MACE calculations at the MACE-MPA-0 level supplied the elastic constant C13, Debye temperature and bulk modulus of the 12 crystals that contain indium collected here.

| crystal | structure | C13 (GPa) | elastic Debye temperature (K) | bulk modulus (GPa) |
|---|---|---|---|---|
| Y3In2N5 | R-3m | 75.75 | 474.19 | 145.79 |
| InAuSb2 | P-4m2 | 39.55 | 108.38 | 42.90 |
| InNiCuAg | P4/mmm | 103.07 | 236.46 | 106.07 |
| Mg2AlInO5 | P6_3/mmc | 93.43 | 532.15 | 144.08 |
| GaIn4N5 | R-3m | 99.55 | 473.59 | 177.10 |
| In3Ir2 | P-3m1 | 83.44 | 242.82 | 118.92 |
| YIn2N3 | P-3m1 | 77.82 | 457.20 | 149.15 |
| ScIn2N3 | P-3m1 | 77.60 | 522.19 | 162.73 |
| In3Au2 | P-3m1 | 38.84 | 96.74 | 45.34 |
| YAlInN3 | P3m1 | 89.62 | 479.49 | 166.08 |
| YSc2In2N5 | R3m | 83.48 | 581.92 | 168.92 |
| YSc2InN4 | I-4m2 | 111.85 | 657.03 | 182.04 |

At the top stands YSc2InN4, whose Debye temperature of 657.03 K is the highest in the table. At the other end lies In3Au2, at 96.74 K. In most rows, Debye temperature and bulk modulus move together: a higher Debye temperature usually comes with a higher bulk modulus. Mg2AlInO5 and GaIn4N5 do not fit the pattern. The Debye temperature of Mg2AlInO5, 532.15 K, is higher than that of GaIn4N5, 473.59 K, but its bulk modulus is lower: 144.08 GPa versus 177.10 GPa. A mean Debye temperature of 520.80 K for the 7 crystals that contain nitrogen stands against 243.31 K for all the others.